Computed elastic constant C44 and Poisson's ratio: crystals that contain ruthenium

For 8 crystals that contain ruthenium, the elastic constant C44 and Poisson's ratio were calculated with PBEsol. The calculations were run in the unnamed plane-wave code, and the results are collected in the table.

```
crystal    structure  C44 (GPa)  Poisson's ratio
IrRu5            R32        197            0.250
CoRu          P4/mmm        235            0.254
Al2RuMo5       P-4m2        103            0.281
Ba2TlRuO6      Fm-3m         51            0.306
NbPtIrRu        P4mm        104            0.317
Nb2RuMo       P4/mmm         80            0.324
NbRu          P4/mmm         54            0.395
ThRu2Sn2      I4/mmm         39            0.404
```

In general, the Poisson's ratio is lower where the elastic constant C44 is higher. Nb2RuMo and Ba2TlRuO6 go against this. Although the elastic constant C44 of Nb2RuMo (80 GPa) is higher than that of Ba2TlRuO6 (51 GPa), a higher Poisson's ratio is obtained for Nb2RuMo: 0.324 against 0.306. The highest Poisson's ratio in the table is found for ThRu2Sn2 (0.404), the lowest for IrRu5 (0.250).